A comparison of volume per atom, maximum zone-centre phonon frequency without LO shift and density of states near the Fermi level among crystals of space group P6/mmm

This screening covered 10 crystals of space group P6/mmm. Their volume per atom, maximum zone-centre phonon frequency without LO shift and density of states near the Fermi level were computed with PBEsol in GPAW and are collected in the table.

```
crystal   volume per atom (Å³)  max. phonon at Γ, no LO shift (cm⁻¹)  DOS within 0.2 eV of the Fermi level (states/eV per atom)
RbLi4La                 35.094                                309.18                                                       0.87
CrB2                     7.419                                950.59                                                       0.84
Hf                      21.503                                120.69                                                       0.80
WB2                      8.681                                861.15                                                       0.45
LaZn3Si2                17.657                                321.67                                                       0.45
LiZn2                   14.361                                311.92                                                       0.26
LiC6                     8.403                               1428.74                                                       0.16
TiB2                     8.391                                902.64                                                       0.12
ZrB2                    10.049                                789.72                                                       0.10
HfB2                     9.785                                824.52                                                       0.10
```

The maximum zone-centre phonon frequency without LO shift ranges from 120.69 cm⁻¹ for Hf to 1428.74 cm⁻¹ for LiC6. In this set, a higher maximum zone-centre phonon frequency without LO shift generally comes with a smaller volume per atom, although the relation is not strict. RbLi4La goes against the trend when set beside Hf. Its maximum zone-centre phonon frequency without LO shift is higher, 309.18 cm⁻¹ against 120.69 cm⁻¹, while its volume per atom is larger, 35.094 Å³ against 21.503 Å³. RbLi4La and LiZn2 have nearly the same maximum zone-centre phonon frequency without LO shift (309.18 cm⁻¹ and 311.92 cm⁻¹), but their volume per atom differs clearly: 35.094 Å³ against 14.361 Å³.